Minimum direct gaps for crystals that contain scandium

Calculated minimum direct gaps of 10 crystals that contain scandium are given below. Method: r2SCAN. Program: VASP. Structures: relaxed with PBEsol prior to these calculations. The column of mean atomic mass follows directly from each formula.

| crystal | structure | minimum direct gap (eV) | mean atomic mass (u) |
|---|---|---|---|
| Y2ScAlN4 | C2/m | 1.661 | 38.2 |
| ScGaN2 | Pmc2_1 | 2.989 | 35.7 |
| ScInCu2O4 | P2/m | 1.758 | 43.9 |
| Sc2GaN3 | Pm | 3.163 | 33.6 |
| ScGaO3 | P6_3/mmc | 3.662 | 32.5 |
| ScInN2 | P4/mmm | 1.449 | 46.9 |
| ScNO4 | I4_1/amd | 3.906 | 20.5 |
| La3ScO6 | P3m1 | 3.929 | 55.8 |
| YScTa2O8 | P2 | 4.717 | 52.0 |
| Sc2Ga3Sb5 | Imm2 | 0.980 | 90.8 |

Minimum direct gap: maximum 4.717 eV (YScTa2O8), minimum 0.980 eV (Sc2Ga3Sb5). Minimum direct gap and mean atomic mass show no clear relation in this table.

For ScNO4 and La3ScO6, minimum direct gap is almost the same (3.906 eV, 3.929 eV), while mean atomic mass is clearly not (20.5 u, 55.8 u). Mean minimum direct gap: 3.594 eV for the 5 crystals that contain oxygen, 2.048 eV for the rest.